The electron affinity, surface energy and band gap in this table belong to 8 films that contain gallium and result from calculations with r2SCAN in the unnamed plane-wave code.

```
crystal            crystal structure    film  electron affinity (eV)  surface energy (J/m²)  band gap (eV)
AlGa2SbAs2(11-20)               P3m1   4.1 Å                    3.64                   0.52           1.81
Ga3As2P(100)                   I-4m2   6.0 Å                    4.82                   0.82           0.52
AlGaInP3(010)                   Imm2   7.9 Å                    4.08                   0.86           1.52
Zn2GaNO2(100)                 Cmc2_1  14.4 Å                    3.99                   0.96           1.76
GaSb(11-20)                 wurtzite   6.4 Å                    4.43                   0.51           0.74
GaP(10-10)                  wurtzite  13.3 Å                    3.84                   0.79           1.59
AlGaIn2P4(010)                    Cm   4.0 Å                    3.58                   0.65           2.25
GaBi(110)                zinc blende   9.0 Å                    3.92                   0.40           0.28
```

The band gap ranges from 0.28 eV for GaBi(110) up to 2.25 eV for AlGaIn2P4(010). As the band gap rises, the electron affinity tends to fall.

AlGaInP3(010) and GaBi(110) go against the tendency. The band gap of AlGaInP3(010) is larger (1.52 eV, compared with 0.28 eV), and still its electron affinity is larger: 4.08 eV compared with 3.92 eV. If you average the band gap over the 3 crystals that contain aluminium, you get 1.86 eV. For the remaining crystals you get 0.98 eV.